This table records the formation energy and lattice parameter a obtained for 9 crystals of space group P4/mmm that contain tellurium. All values were calculated with PBEsol in the unnamed plane-wave code.

| crystal | formation energy (eV/atom) | a (Å) |
|---|---|---|
| Mg3SnTe2S2 | −0.8149 | 4.03 |
| SnPbTeSe | −0.3833 | 4.38 |
| SnPb3Te2S2 | −0.3456 | 4.37 |
| NaSbTe2 | −0.3394 | 4.38 |
| HgPbTeS | −0.2356 | 4.12 |
| GeSnTe2 | −0.1592 | 4.32 |
| PtGeTeSe | −0.1403 | 3.87 |
| CuPtTe2 | −0.0715 | 3.86 |
| MnCuTe2 | 0.0432 | 3.88 |

Formation energy and lattice parameter a tended to move in opposite directions: where the formation energy was higher, the lattice parameter a was mostly smaller. Against this tendency, the lattice parameter a of NaSbTe2 (4.38 Å) was larger than that of Mg3SnTe2S2 (4.03 Å), even though its formation energy was higher (−0.3394 eV/atom against −0.8149 eV/atom). The mean lattice parameter a was 4.28 Å for the 4 crystals that contain tin, and 4.02 Å for the rest.